## Band gap, volume per atom, density and formation energy for crystals that contain sodium, as calculated

We list below the band gap, volume per atom, density and formation energy of 12 crystals that contain sodium. None of these numbers is measured: all come from r2SCAN+SOC calculations run in the unnamed plane-wave code.

```
crystal             band gap (eV)  volume per atom (Å³)  density (g/cm³)  formation energy (eV/atom)
NaSrP (P-62m)                 1.8                25.346              3.1                       −0.99
Ba2Na3SrP3 (Amm2)             1.5                27.430              3.5                       −0.98
BaNaP (P-62m)                 1.3                28.471              3.7                       −0.98
NaGaSnS4 (I-4)                2.9                26.035              3.1                       −0.86
Na7Ag2P3 (C2/m)               0.6                36.674              1.8                       −0.26
NaIn (Fd-3m)                  0.0                24.567              4.7                       −0.25
Na2CdPb (F-43m)               0.0                25.090              6.0                       −0.25
Na2MgHg (P6_3/mmc)            0.0                26.027              4.3                       −0.16
Na2CdGe (F-43m)               0.0                20.976              4.6                       −0.14
Na4Ag5P3 (P-1)                0.6                32.253              3.1                       −0.10
Na2Ag7P3 (C2/m)               0.9                29.378              4.2                        0.04
Th3Na (Cu3Au type)            0.0                32.053              9.3                        0.41
```

The density ranges from 1.8 g/cm³ for Na7Ag2P3 up to 9.3 g/cm³ for Th3Na. In most of the table, the density falls as the band gap rises, so that a larger band gap tends to come with a lower density. Ba2Na3SrP3 and Na7Ag2P3 go against this. Although Ba2Na3SrP3 has the larger band gap of the two (1.5 eV and 0.6 eV), its density of 3.5 g/cm³ is higher than the 1.8 g/cm³ of Na7Ag2P3. Of the crystals in the table, 6 contain phosphorus. Their mean density is 3.2 g/cm³, while that of the others is 5.3 g/cm³.